**Calculated effective electron mass, density and minimum direct gap of crystals of space group P4mm**

Listed here are 9 crystals of space group P4mm with their effective electron mass, density and minimum direct gap. The values were calculated with PBEsol, using VASP.

```
crystal,electron mass (mₑ),density (g/cm³),minimum direct gap (eV)
Li2Mg2CS,0.207,1.9,1.312
Na2Mg2SbP,0.204,2.8,0.821
Cs2LiInCl4,0.565,3.2,3.249
Rb2Mg2SbP,0.167,3.5,1.117
MgSnO3,0.205,4.6,1.360
CaTiPb2O6,0.387,7.1,1.779
ZrHfSn2O6,0.330,7.1,2.010
CaSn3Pb2O9,0.252,7.8,2.056
HfPbO3,0.310,10.3,2.579
```

On the whole, the minimum direct gap is larger where the effective electron mass is larger. One exception is CaTiPb2O6: its effective electron mass of 0.387 mₑ is larger than the 0.252 mₑ of CaSn3Pb2O9, but its minimum direct gap, 1.779 eV, is smaller than that of CaSn3Pb2O9, 2.056 eV. The minimum direct gap ranges from 0.821 eV for Na2Mg2SbP to 3.249 eV for Cs2LiInCl4. The 4 crystals that contain magnesium have a mean minimum direct gap of 1.153 eV, against 2.335 eV for the others.

Such calculations leave open whether each of these crystals can be made, and some of them exist only on paper.